Gap between filled and empty levels, change in volume per atom and maximum atomic spin moment for a set of point defects in crystals that contain oxygen

This table holds calculated values for 11 point defects in crystals that contain oxygen. It gives their gap between filled and empty levels, change in volume per atom and maximum atomic spin moment. PBE in VASP was used.

| crystal | crystal structure | defect | gap between filled and empty levels (eV) | change in volume (%) | max. spin moment of an atom (μB) |
|---|---|---|---|---|---|
| ZrHf3O8 | P-4m2 | 16.7% Ta | 0.000 | -0.252 | 0.670 |
| MgZn5O6 | P3m1 | Cu-doped, cell of 36 atoms | 0.000 | -0.139 | 0.562 |
| MgZn3O4 | Pm-3m | Cu-doped, cell of 32 atoms | 0.327 | 0.102 | 0.562 |
| HfTiO4 | I-4m2 | N-doped, cell of 30 atoms | 0.939 | 0.402 | 0.487 |
| AlIn3O6 | R3 | Zn-doped, cell of 40 atoms | 0.000 | 1.599 | 0.097 |
| MgCdC2O6 | R-3 | Al-doped, cell of 40 atoms | 0.181 | 2.178 | 0.203 |
| Y2Hf2O7 | Fd-3m | Bi-doped, cell of 44 atoms | 0.210 | 2.289 | 0.174 |
| Si3GeO8 | P1 | Al-doped, cell of 24 atoms | 0.031 | 2.713 | 0.187 |
| GeO2 | C2 | Sb-doped, cell of 24 atoms | 0.421 | 3.034 | 0.211 |
| ScGaO3 | R3c | Cd-doped, cell of 40 atoms | 0.000 | 3.166 | 0.089 |
| AlBO3 | R-3c | Hg-doped, cell of 40 atoms | 0.000 | 5.795 | 0.191 |

Mean gap between filled and empty levels of the 3 crystals that contain hafnium: 0.383 eV. Mean gap between filled and empty levels of the others: 0.120 eV. There is no clear link between the gap between filled and empty levels and the maximum atomic spin moment here.